The table lists 10 crystals of space group P4/mmm that contain sulfur with their volume per atom, Poisson's ratio and shear modulus. All values were calculated with r2SCAN in VASP 6.6.1.

\begin{tabular}{lrrr}
\hline
crystal & volume per atom (Å³) & Poisson's ratio & shear modulus (GPa) \\
\hline
SrCaS2 & 25.55 & 0.222 & 38.4 \\
Pb2SeS & 28.13 & 0.267 & 31.1 \\
TiSF2 & 17.55 & 0.274 & 55.6 \\
HfSF2 & 20.34 & 0.297 & 50.2 \\
ScMnS2 & 17.57 & 0.280 & 48.5 \\
Pt2SeS & 17.00 & 0.382 & 39.5 \\
WS2O & 20.80 & 0.291 & 67.1 \\
Sn3PbSe2S2 & 26.50 & 0.268 & 31.0 \\
Sn3PbSe3S & 27.13 & 0.266 & 30.7 \\
Sn3PbSeS3 & 25.79 & 0.270 & 31.5 \\
\hline
\end{tabular}

On the whole, the Poisson's ratio is lower where the volume per atom is larger. This is a tendency, not a law. Pb2SeS is an exception. Its volume per atom is larger than that of SrCaS2 (28.13 Å³ against 25.55 Å³). Yet its Poisson's ratio, 0.267, is higher than that of SrCaS2, 0.222.